This table gives the Young's modulus, maximum zone-centre phonon frequency without LO shift and volume per atom of 14 crystals that contain arsenic. The values are results of calculations with PET-MAD-S 1.6 in UPET 0.3.1.

<table>
<tr><th>crystal</th><th>Young's modulus (GPa)</th><th>max. phonon at Γ, no LO shift (cm⁻¹)</th><th>volume per atom (Å³)</th></tr>
<tr><td>VCdAsO6 (P-1)</td><td>106</td><td>945</td><td>12.0</td></tr>
<tr><td>In2BAs2N (P3m1)</td><td>84</td><td>953</td><td>18.8</td></tr>
<tr><td>GaAs (rock salt)</td><td>93</td><td>114</td><td>18.9</td></tr>
<tr><td>ZrAs (rock salt)</td><td>140</td><td>224</td><td>20.4</td></tr>
<tr><td>Al4As3P (P-4m2)</td><td>104</td><td>437</td><td>22.3</td></tr>
<tr><td>Al4As3P (Amm2)</td><td>105</td><td>395</td><td>22.3</td></tr>
<tr><td>Al6GaAs6P (Cm)</td><td>102</td><td>421</td><td>22.6</td></tr>
<tr><td>Sr2AsH (P4/mmm)</td><td>68</td><td>822</td><td>26.3</td></tr>
<tr><td>In7As3P4 (Cm)</td><td>72</td><td>323</td><td>26.8</td></tr>
<tr><td>InAs (wurtzite)</td><td>70</td><td>210</td><td>28.4</td></tr>
<tr><td>Al2In3Sb3As2 (Imm2)</td><td>66</td><td>333</td><td>29.8</td></tr>
<tr><td>GaIn5Sb3As3 (Cm)</td><td>63</td><td>225</td><td>30.5</td></tr>
<tr><td>Ga2InBi2As (I-4m2)</td><td>60</td><td>221</td><td>30.8</td></tr>
<tr><td>AlIn4Sb3As2 (Cm)</td><td>60</td><td>331</td><td>31.0</td></tr>
</table>

An inverse trend is visible. Crystals with a larger volume per atom mostly show a lower Young's modulus. Compare Al4As3P (Amm2) and In2BAs2N. The volume per atom of Al4As3P (Amm2) is larger, at 22.3 Å³ against 18.8 Å³. Yet its Young's modulus is higher: 105 GPa against 84 GPa. The same holds for Al4As3P (P-4m2) and GaAs. The volume per atom of Al4As3P (P-4m2) is 22.3 Å³, and that of GaAs is 18.9 Å³. Thus Al4As3P (P-4m2) has the larger volume per atom. Its Young's modulus of 104 GPa is nevertheless higher than the 93 GPa of GaAs.